**Worked example: mean nearest-neighbour distance and surface energy of films with (010) faces**

Here 12 films with (010) faces are compared by their mean nearest-neighbour distance and surface energy, each value calculated with MACE-MPA-0 as implemented in MACE 0.3.16.

<table>
<tr><th>crystal</th><th>crystal structure</th><th>film</th><th>mean nearest-neighbour distance (Å)</th><th>surface energy (J/m²)</th></tr>
<tr><td>InBi(010)</td><td>Immm</td><td>18.6 Å</td><td>3.1098</td><td>0.19</td></tr>
<tr><td>TiW(010)</td><td>Cmmm</td><td>4.5 Å</td><td>2.6622</td><td>2.27</td></tr>
<tr><td>IrSbTe(010)</td><td>Pca2_1</td><td>12.8 Å</td><td>2.6323</td><td>0.72</td></tr>
<tr><td>TiTaAl3Co(010)</td><td>Amm2</td><td>5.5 Å</td><td>2.5932</td><td>1.91</td></tr>
<tr><td>Co9Cu(010)</td><td>Amm2</td><td>6.3 Å</td><td>2.4207</td><td>2.67</td></tr>
<tr><td>FeCo(010)</td><td>Cmmm</td><td>4.0 Å</td><td>2.4126</td><td>2.19</td></tr>
<tr><td>BeAl2Ni3(010)</td><td>Cmmm</td><td>12.0 Å</td><td>2.3559</td><td>1.54</td></tr>
<tr><td>NiPtSi2(010)</td><td>Pmc2_1</td><td>17.6 Å</td><td>2.3273</td><td>1.78</td></tr>
<tr><td>GaInS3(010)</td><td>Cm</td><td>7.7 Å</td><td>2.2879</td><td>0.25</td></tr>
<tr><td>TiTaNbC3(010)</td><td>Imm2</td><td>8.9 Å</td><td>2.1401</td><td>1.94</td></tr>
<tr><td>Ta2NbCN2(010)</td><td>Amm2</td><td>18.3 Å</td><td>2.0895</td><td>2.52</td></tr>
<tr><td>ScAl2InO6(010)</td><td>P2_1/c</td><td>5.1 Å</td><td>1.8616</td><td>0.80</td></tr>
</table>

The surface energy ranges from 0.19 J/m² for InBi(010) up to 2.67 J/m² for Co9Cu(010). No clear connection between surface energy and mean nearest-neighbour distance can be read from these values. Splitting the table helps. For the 3 crystals that contain indium, the mean surface energy is 0.41 J/m², and for the remaining ones it is 1.95 J/m².